For 6 films with (11-20) faces I computed work function, surface energy and mean nearest-neighbour distance at the r2SCAN level in VASP. The table gives the values.

| crystal | crystal structure | film | work function (eV) | surface energy (J/m²) | mean nearest-neighbour distance (Å) |
|---|---|---|---|---|---|
| TaMoCN(11-20) | P-6m2 | 4.4 Å | 4.023 | 2.88 | 2.0696 |
| HfNbC2(11-20) | P-6m2 | 6.4 Å | 3.659 | 3.48 | 2.1315 |
| NbS(11-20) | WC type | 9.8 Å | 4.120 | 1.33 | 2.5001 |
| NiSb(11-20) | NiAs type | 5.9 Å | 4.644 | 1.11 | 2.5139 |
| Al3Ir(11-20) | R-3m | 4.3 Å | 4.496 | 1.64 | 2.5806 |
| SbAs(11-20) | R3m | 18.3 Å | 4.684 | 0.59 | 2.6473 |

Crystals with a larger work function mostly have a lower surface energy. Al3Ir(11-20) and NbS(11-20) are an exception. Al3Ir(11-20) has the larger work function (4.496 eV against 4.120 eV). Yet its surface energy is higher, at 1.64 J/m² against 1.33 J/m².